For 11 crystals of space group P-4m2 that contain tellurium, we report the density and lattice parameter a as obtained from calculations with SevenNet-l3i5, run in SevenNet 0.13.0. The mean atomic mass in the table is not a result of the calculations but follows directly from the chemical formula.

```
crystal,mean atomic mass (u),density (g/cm³),a (Å)
Bi2TeCl2O,105,7.0,4.308
ZrSnTe4,120,6.1,4.992
In3AuP2Te2,107,5.9,4.367
AgInTe2,119,5.6,4.633
In3AgP2Te2,96,5.2,4.360
ZnBeTe2,82,5.2,4.184
Zn4TeSeS2,67,4.7,4.029
LiIn3P2Te2,84,4.6,4.330
MgZnTe2,86,4.5,4.477
NaIn3P2Te2,86,4.4,4.343
Li2FeTe2,65,4.2,4.418
```

In general, the density follows the mean atomic mass: where the mean atomic mass is higher, the density is usually higher too. Set against Zn4TeSeS2, NaIn3P2Te2 breaks the pattern: with 86 u its mean atomic mass is higher than the 67 u of Zn4TeSeS2, but with 4.4 g/cm³ its density is lower than the 4.7 g/cm³ of Zn4TeSeS2. Although the atoms of NaIn3P2Te2 are heavier on average than those of Zn4TeSeS2, NaIn3P2Te2 has the lower density. Density is the mean atomic mass divided by the volume per atom, and the volume per atom of NaIn3P2Te2, 32.369 Å³, is larger than the 23.311 Å³ of Zn4TeSeS2, which is enough to explain the result. Among the crystals listed, the highest density belongs to Bi2TeCl2O (7.0 g/cm³) and the lowest density to Li2FeTe2 (4.2 g/cm³).